## Computed density, net spin moment per atom and mean nearest-neighbour distance for crystals that contain nickel

Here are 7 crystals that contain nickel. Their density, net spin moment per atom and mean nearest-neighbour distance were calculated with PBEsol in Quantum ESPRESSO 7.5. The mean atomic mass column is taken from the formula, not calculated.

```
crystal	structure	density (g/cm³)	mean atomic mass (u)	net moment per atom (μB)	mean nearest-neighbour distance (Å)
MnFeCo3Ni3	P-4m2	9.04	58	1.445	2.45
FeNiPdPt	Pmm2	13.21	104	1.166	2.60
CoNi2Pt2	Imm2	15.08	113	0.793	2.45
CoNi2Cu2	I4/mmm	9.38	61	0.524	2.44
Ba2NiWO6	Fm-3m	7.88	61	0.200	2.13
Li2NiW2O8	P-1	7.16	44	0.154	1.88
NiCN2	Cmcm	4.46	25	0.000	1.44
```

A larger net spin moment per atom usually goes with a larger mean nearest-neighbour distance. Compare MnFeCo3Ni3 and FeNiPdPt: the net spin moment per atom of MnFeCo3Ni3 is larger (1.445 μB against 1.166 μB), while its mean nearest-neighbour distance is smaller (2.45 Å against 2.60 Å). MnFeCo3Ni3 tops the table in net spin moment per atom with 1.445 μB, while NiCN2 sits at the bottom with 0.000 μB.